# Crystals of four elements and their calculated mean nearest-neighbour distance and band gap

The mean nearest-neighbour distance and band gap given here for 10 crystals of four elements were obtained by calculation, with PBE+D4 as the method and VASP as the code. While the other values are calculated, the mean atomic mass is simply obtained from the chemical formula.

```
crystal	mean nearest-neighbour distance (Å)	mean atomic mass (u)	band gap (eV)
GaAuTeSe (P4/mmm)	2.78	118.3	0.0
Ga2In2SbP3 (Amm2)	2.46	73.0	0.0
GaAgTeSe (P4/mmm)	2.80	96.0	0.0
LiHgB2C2 (P-3m1)	1.91	42.2	0.0
GaIn3As2P2 (Fmm2)	2.47	78.2	0.3
AlGaIn2As4 (Pmm2)	2.51	78.3	0.3
GaInCu2O4 (P-3m1)	1.91	47.0	0.4
GaInAsP (I2_12_12_1)	2.44	72.6	0.5
Ga3InAs2P2 (Fmm2)	2.41	67.0	0.7
MgZnH4O4 (C2/m)	1.20	15.8	3.0
```

For most pairs of crystals in the table, the one whose mean nearest-neighbour distance is larger also has the higher mean atomic mass. Not every pair fits the tendency. The mean nearest-neighbour distance of GaAgTeSe (2.80 Å) is larger than that of GaAuTeSe (2.78 Å), but the mean atomic mass of GaAgTeSe, 96.0 u, is lower than the 118.3 u found for GaAuTeSe. The largest mean nearest-neighbour distance in this set belongs to GaAgTeSe (2.80 Å), and the smallest mean nearest-neighbour distance belongs to MgZnH4O4 (1.20 Å).